## The formation energy and density of crystals that contain silver

The table gives formation energy and density for 12 crystals that contain silver, calculated with PBEsol in SIESTA 5.4.2. Do not count the mean atomic mass among the results. You can work it out from the formula.

```
crystal                    mean atomic mass (u)  formation energy (eV/atom)  density (g/cm³)
In4Ag3 (I4/mmm)                             112                       0.022            8.959
AgTeSe2 (I4/mmm)                             98                      -0.018            7.013
Ag4TeSe5 (I4/m)                              95                      -0.049            7.323
CdCuAg (Imma)                                95                       0.056            9.622
NiAgMo2 (Pmm2)                               90                       0.340           10.342
LiLaAg4Ge4 (P4mm)                            87                      -0.155            7.014
SrMnAgAs2 (I-4m2)                            80                      -0.482            6.307
ScAlCdAg (F-43m)                             73                      -0.267            6.599
Ga2AgAuS4 (P222_1)                           72                      -0.457            5.589
AgHgH3 (cubic perovskite)                    62                       0.472            9.283
KLi4Ag3S4 (P-43m)                            43                      -0.813            3.795
Li2AgCl3 (Immm)                              38                      -1.456            3.460
```

A rough rule holds in this set. A higher formation energy tends to come with a higher density. Treat it as a tendency only. Not every pair follows the trend. For AgTeSe2 the formation energy is -0.018 eV/atom and the density is 7.013 g/cm³. For Ag4TeSe5 they are -0.049 eV/atom and 7.323 g/cm³. So AgTeSe2 has the higher formation energy, but its density is lower.

Now group the crystals. Take the 3 that contain lithium. Their formation energy averages -0.808 eV/atom. For the rest, the average is -0.043 eV/atom. For AgHgH3 the formation energy is 0.472 eV/atom. No crystal in the table goes above that. For Li2AgCl3 it is -1.456 eV/atom, and none goes below.

Some of these crystals exist only on paper. Calculations like these do not settle whether they can be made.